# Computed work function, surface energy and mean nearest-neighbour distance of selected films with (110) faces

Listed here are 13 films with (110) faces with their work function, surface energy and mean nearest-neighbour distance. I obtained every value from PBEsol calculations run in Quantum ESPRESSO 7.5.

| crystal | crystal structure | film | work function (eV) | surface energy (J/m²) | mean nearest-neighbour distance (Å) |
|---|---|---|---|---|---|
| Al3Cu(110) | P4/mmm | 5.9 Å | 4.553 | 1.314 | 2.62 |
| Ti2VN3(110) | I4/mmm | 8.3 Å | 3.137 | 1.386 | 2.01 |
| Ni2SiGe(110) | Pmc2_1 | 8.7 Å | 4.697 | 1.619 | 2.28 |
| NbWC2(110) | P4/mmm | 6.6 Å | 4.086 | 1.633 | 2.12 |
| ZrNbCN(110) | P4/mmm | 6.7 Å | 2.959 | 1.696 | 2.18 |
| NbC(110) | zinc blende | 6.8 Å | 4.000 | 2.155 | 2.02 |
| NbAs(110) | I4_1md | 7.3 Å | 4.117 | 2.164 | 2.53 |
| MoSiGe(110) | I4mm | 6.9 Å | 4.285 | 2.171 | 2.56 |
| Al5Ni2IrRu2(110) | P4mm | 8.4 Å | 4.877 | 2.198 | 2.49 |
| TiAlRu2(110) | Heusler | 6.4 Å | 4.713 | 2.608 | 2.53 |
| TaNbRu2(110) | P4/mmm | 6.4 Å | 4.635 | 2.668 | 2.64 |
| Ti2N(110) | I4_1/amd | 5.8 Å | 3.338 | 3.002 | 1.97 |
| W(110) | bcc | 13.5 Å | 4.933 | 3.570 | 2.69 |

Of all entries, W(110) shows the largest work function (4.933 eV) and ZrNbCN(110) the smallest (2.959 eV). As a rule, a larger work function goes with a larger mean nearest-neighbour distance in this table, with some exceptions.

The tendency does not hold for Al5Ni2IrRu2(110) and Al3Cu(110). Although Al5Ni2IrRu2(110) has the larger work function, 4.877 eV compared with 4.553 eV, its mean nearest-neighbour distance of 2.49 Å is smaller than the 2.62 Å of Al3Cu(110). I see the same kind of exception when comparing Ni2SiGe(110) with MoSiGe(110). The work function of Ni2SiGe(110) is larger, 4.697 eV against 4.285 eV, yet the mean nearest-neighbour distance of Ni2SiGe(110) is smaller, 2.28 Å against 2.56 Å for MoSiGe(110). Mean work function: 3.145 eV for the 3 crystals that contain nitrogen, 4.490 eV for the rest.